7 point defects in crystals that contain indium listed. Their defect formation energy and maximum gap near the Fermi level were calculated with PBEsol, run in VASP 6.6.1.

```
crystal     crystal structure                                                                defect  defect formation energy (eV)  max. gap near the Fermi level (eV)
Sc2InN3                P2_1/m                                          In vacancy, cell of 23 atoms                         5.020                                1.38
Zn3AlInO6                 R3m                             O vacancy (site 6 of 6), cell of 32 atoms                         4.175                                1.03
Al2Ga3InN6               P3m1                      In-on-N antisite (site 1 of 6), cell of 36 atoms                         6.689                                0.98
NaInSe2                  R-3m                                     Cu interstitial, cell of 29 atoms                         1.054                                0.75
LiInO2               I4_1/amd  O vacancy, +1.2% biaxial strain in the (001) plane, cell of 31 atoms                         4.073                                0.69
In2O3                    Ia-3                                      O interstitial, cell of 41 atoms                         1.618                                0.65
AlInCu2O4               P-3m1                                   Al-on-Cu antisite, cell of 32 atoms                        −0.803                                0.38
```

Most crystals here follow one pattern. The larger the maximum gap near the Fermi level, the higher the defect formation energy. A few break it. The In vacancy in Sc2InN3 is an exception with respect to the In-on-N antisite in Al2Ga3InN6. Its maximum gap near the Fermi level is larger (1.38 eV against 0.98 eV), but its defect formation energy is lower (5.020 eV against 6.689 eV). Of these crystals, 4 contain oxygen. Their maximum gaps near the Fermi level average 0.69 eV, against 1.04 eV for the others.